Calculations with PBEsol, carried out in GPAW, give the minimum direct gaps of the 7 crystals of space group R-3m listed below. No calculation is needed for the mean atomic mass, which is given by the formula.

| crystal | mean atomic mass (u) | minimum direct gap (eV) |
|---|---|---|
| LiPt2S3 | 82 | 0.786 |
| K4BiPCl12 | 46 | 0.971 |
| SnCN2 | 40 | 1.394 |
| NaCuCl2 | 39 | 1.518 |
| NaBrF2 | 35 | 3.038 |
| Ti3Zn2O8 | 31 | 2.120 |
| MgO2 | 19 | 2.494 |

Where the mean atomic mass is higher, the minimum direct gap is mostly smaller. Against this trend, NaBrF2 has a higher mean atomic mass than Ti3Zn2O8 (35 u and 31 u), but a minimum direct gap that is larger, 3.038 eV as opposed to 2.120 eV. NaBrF2 has the largest minimum direct gap in the table, 3.038 eV, and LiPt2S3 the smallest minimum direct gap, 0.786 eV.